Maximum gap near the Fermi level, change in volume per atom and distance to the site's neighbours across point defects in crystals that contain arsenic

Below are the maximum gap near the Fermi level, change in volume per atom and distance to the site's neighbours of 18 point defects in crystals that contain arsenic, each calculated with r2SCAN using VASP.

\begin{tabular}{lrrrrr}
\hline
crystal & crystal structure & defect & max. gap near the Fermi level (eV) & change in volume (\%) & mean distance to neighbours (Å) \\
\hline
LiAsF6 & R-3 & Si-doped, cell of 32 atoms & 6.335 & -0.458 & 1.6865 \\
Al2GaAs3 & Imm2 & Cd-doped, cell of 30 atoms & 1.675 & 1.296 & 2.6049 \\
AgHgAsS3 & Cc & 25\% Li & 1.470 & -2.993 & 2.5102 \\
Al2AsP & P3m1 & S-doped, cell of 48 atoms & 1.339 & -0.343 & 2.4530 \\
MgSnAsP & I2\_12\_12\_1 & In-doped, cell of 32 atoms & 1.325 & 0.062 & 2.5971 \\
GaAlAs2 & R3m & Cd-doped, cell of 28 atoms & 1.121 & 1.428 & 2.5981 \\
Al2In3As3P2 & Cm & 16.7\% S & 1.084 & -0.016 & 2.5345 \\
AlInAsP & Pmn2\_1 & 25\% Sn & 1.054 & 1.251 & 2.6427 \\
Al3GaAs2P2 & Pm & 25\% Si & 1.016 & 0.231 & 2.4226 \\
Al2InSbAs2 & Imm2 & Ga-doped, cell of 30 atoms & 0.837 & 0.003 & 2.5042 \\
Ga3InAs4 & P-43m & 25\% Si & 0.531 & -0.937 & 2.4554 \\
ZnGeAs2 & I-42d & 25\% Cu & 0.475 & -1.552 & 2.3581 \\
In5As4P & Cm & 10\% Zn & 0.387 & -2.681 & 2.4478 \\
AlGaSbAs & R3m & Ge-doped, cell of 28 atoms & 0.354 & 0.920 & 2.6454 \\
Al2Ga2Sb3As & Pm & 12.5\% Pb & 0.326 & 2.116 & 2.8974 \\
GaInAs2 & P-4m2 & Cd-doped, cell of 32 atoms & 0.313 & 1.195 & 2.6280 \\
YAlAsP & Pmm2 & 25\% Si & 0.290 & -1.514 & 2.3736 \\
Ga2SbAs & Pmm2 & 16.7\% Sn & 0.264 & 1.912 & 2.6099 \\
\hline
\end{tabular}

The distance to the site's neighbours is largest for Al2Ga2Sb3As with 12.5% Pb and smallest for Si-doped LiAsF6, at 2.8974 Å and 1.6865 Å respectively. Crystals with a larger distance to the site's neighbours mostly have a larger change in volume per atom as well, though not in every case. AgHgAsS3 with 25% Li and Si-doped LiAsF6 do not fit the tendency. With 2.5102 Å against 1.6865 Å, AgHgAsS3 with 25% Li has the larger distance to the site's neighbours, while its change in volume per atom of −2.993 % is smaller than the −0.458 % of Si-doped LiAsF6. The tendency also fails for Ge-doped AlGaSbAs and Cd-doped GaAlAs2. I get 2.6454 Å and 2.5981 Å for the distance to the site's neighbours, so Ge-doped AlGaSbAs has the larger distance to the site's neighbours, but I get 0.920 % and 1.428 % for the change in volume per atom, so its change in volume per atom is smaller. With distances to the site's neighbours of 2.5102 Å and 2.5042 Å, AgHgAsS3 with 25% Li and Ga-doped Al2InSbAs2 are almost alike. Their changes in volume per atom, −2.993 % and 0.003 %, are not.